The table below lists the ionisation energy, surface energy and electron affinity of 7 films with (110) faces, which we calculate with r2SCAN in VASP.

```
crystal       crystal structure    film  ionisation energy (eV)  surface energy (J/m²)  electron affinity (eV)
NbRuSb(110)        half-Heusler   4.4 Å                     4.1                    1.9                    4.10
BaSrSi4(110)             C222_1  20.0 Å                     3.3                    0.9                    3.28
BeSnSb2(110)              I-42d  19.2 Å                     4.7                    0.7                    4.55
Li2S(110)          antifluorite  16.1 Å                     5.7                    0.6                    1.67
CdS(110)            zinc blende  10.3 Å                     6.2                    0.5                    4.23
AgGaS2(110)               I-42d  14.0 Å                     6.2                    0.5                    4.20
Li2ClF(110)              P4/mmm  11.8 Å                     7.8                   −0.1                    0.62
```

As a rule, where the surface energy is higher, the ionisation energy is lower. The tendency does not hold for NbRuSb(110) and BaSrSi4(110). With 1.9 J/m² against 0.9 J/m², NbRuSb(110) has the higher surface energy, yet its ionisation energy (4.1 eV) is higher than that of BaSrSi4(110) (3.3 eV). The table places NbRuSb(110) at one end of the surface energy range, with 1.9 J/m², and Li2ClF(110) at the other, with −0.1 J/m².